**Minimum direct gap and ionisation energy for a set of films that contain tellurium**

The minimum direct gap and ionisation energy of 10 films that contain tellurium were obtained from r2SCAN calculations run in the unnamed plane-wave code, and the results are tabulated here. The geometries used here came from an earlier relaxation with PBE.

| crystal | crystal structure | film | minimum direct gap (eV) | ionisation energy (eV) |
|---|---|---|---|---|
| Pb6Te2SeS3(100) | C2/m | 6.6 Å | 0.494 | 4.572 |
| ReMoTe2S2(110) | Imm2 | 10.2 Å | 0.402 | 4.706 |
| ZnCdTeSe(11-20) | R3m | 19.7 Å | 1.454 | 5.686 |
| LiGaTe2(11-20) | R3m | 6.6 Å | 1.357 | 5.666 |
| PdTe2(001) | Pa-3 | 6.8 Å | 0.523 | 5.054 |
| AlAgTe2(11-20) | R-3m | 8.2 Å | 2.555 | 5.792 |
| CdSnTe3(11-20) | R3m | 4.4 Å | 1.404 | 5.258 |
| HgTe(10-10) | P3_221 | 5.5 Å | 0.599 | 4.536 |
| Cd6TeSe2S3(10-10) | P31m | 13.0 Å | 1.672 | 5.958 |
| CdPbTe2(10-10) | R-3m | 7.8 Å | 1.105 | 5.139 |

In most cases, a larger minimum direct gap went with a higher ionisation energy. HgTe(10-10) and ReMoTe2S2(110) went against this. With a minimum direct gap of 0.599 eV, HgTe(10-10) exceeded ReMoTe2S2(110), at 0.402 eV, yet the ionisation energy of HgTe(10-10) was 4.536 eV and thus lower than the 4.706 eV of ReMoTe2S2(110). The minimum direct gap ranged from 0.402 eV for ReMoTe2S2(110) to 2.555 eV for AlAgTe2(11-20).